## Density and lattice parameter a for a set of crystals of space group P-6m2 that contain bismuth

Below are 8 crystals of space group P-6m2 that contain bismuth with their density and lattice parameter a. The values come from calculations with PBE, run in CP2K. Note on the mean atomic mass: it is taken from the formula. It was not calculated.

| crystal | density (g/cm³) | mean atomic mass (u) | a (Å) |
|---|---|---|---|
| ScAlBi2O6 | 6.83 | 58.6 | 3.6211 |
| GaInBi2O6 | 7.67 | 69.8 | 3.7327 |
| Pd2SnBi | 10.02 | 135.1 | 4.2340 |
| GaInBi2S6 | 5.16 | 79.5 | 4.3218 |
| Pt2SnBi | 13.22 | 179.5 | 4.3304 |
| GaInBi2Se6 | 6.01 | 107.6 | 4.5303 |
| Au2SnBi | 11.76 | 180.4 | 4.5668 |
| Sc2GaBi3 | 7.51 | 131.1 | 4.6520 |

The largest value of the lattice parameter a is 4.6520 Å, for Sc2GaBi3. The smallest is 3.6211 Å, for ScAlBi2O6. Crystals with a larger lattice parameter a mostly have a higher mean atomic mass. Compare GaInBi2Se6 and Pd2SnBi. GaInBi2Se6 has a larger lattice parameter a, 4.5303 Å against 4.2340 Å. Yet its mean atomic mass is lower, 107.6 u against 135.1 u.

Expect slightly large volumes from PBE. The densities will be slightly low.